# Data for crystals that contain tin: mean nearest-neighbour distance and density

The following table contains calculated values of the mean nearest-neighbour distance and density for 15 crystals that contain tin. The calculations were carried out in UPET with PET-OMat-S. Unlike the other columns, the mean atomic mass was not calculated but derived from the formula.

| crystal | mean nearest-neighbour distance (Å) | density (g/cm³) | mean atomic mass (u) |
|---|---|---|---|
| Li2Sn2C3 (R3m) | 2.1749 | 4.74 | 41 |
| SrCaSn2O6 (P4/mmm) | 2.2126 | 5.60 | 46 |
| La3Sn (Cu3Au type) | 3.5650 | 6.94 | 134 |
| SiGe4Sn (P3m1) | 2.4926 | 4.80 | 73 |
| Fe3SiSn (R3m) | 2.4764 | 7.27 | 63 |
| Ag12Sn3Sb (Pmm2) | 2.9785 | 9.41 | 111 |
| VSnBC (P3m1) | 2.0210 | 6.05 | 48 |
| TiSnSe4 (Imma) | 2.6166 | 5.19 | 80 |
| Ni2Ag7Sn3 (P3m1) | 2.8058 | 9.06 | 102 |
| K2SnPbBr6 (P4/mmm) | 3.1821 | 3.54 | 88 |
| Sn2Pb3Se4S (Cm) | 2.9477 | 6.99 | 121 |
| Si8GeSn6C (Cm) | 2.3592 | 4.37 | 64 |
| SnPbTeS (Pmmn) | 2.9922 | 6.72 | 121 |
| V5SnN6 (C2/m) | 2.0459 | 6.61 | 38 |
| Ta2ZnSn (Pmmm) | 2.8420 | 12.48 | 136 |

Of the crystals listed, La3Sn has the largest mean nearest-neighbour distance, at 3.5650 Å, and VSnBC the smallest, at 2.0210 Å. For most entries, a larger mean nearest-neighbour distance is accompanied by a higher mean atomic mass. K2SnPbBr6 and Ta2ZnSn run against this tendency. Although K2SnPbBr6 has the larger mean nearest-neighbour distance (3.1821 Å, compared with 2.8420 Å for Ta2ZnSn), its mean atomic mass of 88 u is lower than the 136 u of Ta2ZnSn.